Films with (001) faces: mean nearest-neighbour distance, surface energy, density of states near the Fermi level and work function

The table lists the mean nearest-neighbour distance, surface energy, density of states near the Fermi level and work function of 17 films with (001) faces, all calculated with PBEsol in the unnamed plane-wave code.

| crystal | crystal structure | film | mean nearest-neighbour distance (Å) | surface energy (J/m²) | DOS within 0.2 eV of the Fermi level (states/eV per atom) | work function (eV) |
|---|---|---|---|---|---|---|
| Pt2SiGe(001) | P2_1 | 16.3 Å | 2.42 | 0.913 | 0.31 | 4.8 |
| TaSi2(001) | I4/mmm | 12.2 Å | 2.58 | 2.154 | 0.33 | 4.2 |
| ZrN(001) | rock salt | 15.9 Å | 2.24 | 1.619 | 0.34 | 2.4 |
| NiSi(001) | P2_13 | 11.2 Å | 2.31 | 1.056 | 0.34 | 4.8 |
| Si2C(001) | Fd-3m | 6.1 Å | 1.98 | 0.924 | 0.36 | 3.9 |
| NiPdSiGe(001) | P2_1/m | 18.0 Å | 2.34 | 1.464 | 0.36 | 4.6 |
| Al4Ni3(001) | C2/m | 13.6 Å | 2.38 | 1.626 | 0.51 | 4.5 |
| Fe2MoB4(001) | Immm | 12.5 Å | 1.93 | 2.770 | 0.51 | 4.7 |
| RhGe(001) | Pnma | 9.7 Å | 2.44 | 1.835 | 0.52 | 4.6 |
| IrO2(001) | Pa-3 | 9.7 Å | 1.95 | 2.048 | 0.75 | 5.5 |
| AuO(001) | C2/c | 10.2 Å | 1.97 | 1.062 | 0.75 | 5.9 |
| Fe2Ni(001) | I4/mmm | 22.2 Å | 2.44 | 2.974 | 0.84 | 4.8 |
| CoCu(001) | P2/m | 18.2 Å | 2.41 | 2.049 | 0.89 | 5.0 |
| ZrAg(001) | P4/nmm | 19.6 Å | 2.87 | 2.502 | 0.90 | 4.1 |
| FeCo2(001) | Cmcm | 8.1 Å | 2.40 | 2.407 | 1.03 | 5.1 |
| V4Pd5(001) | I4/mmm | 7.4 Å | 2.51 | 2.209 | 1.10 | 4.5 |
| CoRh(001) | C2/m | 15.8 Å | 2.51 | 2.652 | 1.40 | 4.9 |

Sort by surface energy and the density of states near the Fermi level mostly climbs along, though a few crystals step out of line. The trend fails for TaSi2(001) and AuO(001). TaSi2(001) leads in surface energy, 2.154 J/m² to 1.062 J/m², and yet its density of states near the Fermi level of 0.33 states/eV per atom is lower than the 0.75 states/eV per atom of AuO(001).

The mean surface energy is 2.717 J/m² for the 3 crystals that contain iron and 1.722 J/m² for all the others. The highest surface energy belongs to Fe2Ni(001), at 2.974 J/m², and the lowest surface energy to Pt2SiGe(001), at 0.913 J/m².